# Computed values of ionisation energy and electron affinity for films with (100) faces

The table lists the ionisation energy and electron affinity of 10 films with (100) faces, calculated with WC in GPAW 26.7.0. The structures entering these calculations are those obtained earlier by relaxation with PBE.

| crystal | crystal structure | film | ionisation energy (eV) | electron affinity (eV) |
|---|---|---|---|---|
| KNaSe(100) | Pnma | 8.1 Å | 3.442 | 1.7 |
| SiGe4(100) | C2/m | 17.4 Å, H-capped | 4.336 | 3.8 |
| Ga4InAs5(100) | Imm2 | 8.3 Å | 4.989 | 3.9 |
| AlGaO3(100) | C2/m | 11.8 Å | 7.023 | 4.2 |
| Al3AsP2(100) | Imm2 | 11.8 Å | 5.590 | 4.5 |
| SiSnSeO3(100) | – | 9 Å, Se at the surface | 5.007 | 4.6 |
| AlGa2Sb2As(100) | Imm2 | 6.4 Å | 4.643 | 4.6 |
| AlGa2P2N(100) | Imm2 | 7.3 Å | 5.163 | 4.7 |
| HfTiO4(100) | P2_1 | 14.8 Å | 7.320 | 5.0 |
| TiO2(100) | rutile | 11.6 Å | 7.644 | 5.7 |

As a tendency, the ionisation energy is higher in those crystals whose electron affinity is larger. The tendency does not hold for SiSnSeO3(100) and AlGaO3(100). Although SiSnSeO3(100) has a larger electron affinity (4.6 eV, compared with 4.2 eV), its ionisation energy is lower: 5.007 eV against 7.023 eV.